Below are 9 crystals of space group Imma with their bulk modulus and minimum optical phonon frequency. All values come from MACE-MPA-0 calculations run in MACE 0.3.16.

```
crystal,bulk modulus (GPa),min. optical phonon at Γ (cm⁻¹)
LuScZr2O7,164,-189
WSnS4,36,-154
AlCuPt,170,-93
ScPdRu,145,-43
VMnCoS4,72,45
YAlO3,179,91
HfVMn,189,115
TiVMn,182,136
ZrVMn,172,137
```

There is a general tendency for the minimum optical phonon frequency to be higher in crystals where the bulk modulus is higher. LuScZr2O7 and VMnCoS4 break the pattern. LuScZr2O7 has the higher bulk modulus, 164 GPa to 72 GPa, but its minimum optical phonon frequency is lower, −189 cm⁻¹ to 45 cm⁻¹. The same happens for HfVMn compared with ZrVMn. With 189 GPa against 172 GPa, HfVMn has the higher bulk modulus of the two, while its minimum optical phonon frequency (115 cm⁻¹) is lower than that of ZrVMn (137 cm⁻¹). AlCuPt and ZrVMn are almost equal in bulk modulus, 170 GPa and 172 GPa, while the minimum optical phonon frequency is −93 cm⁻¹ for AlCuPt and 137 cm⁻¹ for ZrVMn. The table lists imaginary phonon frequencies as negative numbers. Where one appears, the structure is not stable in this form.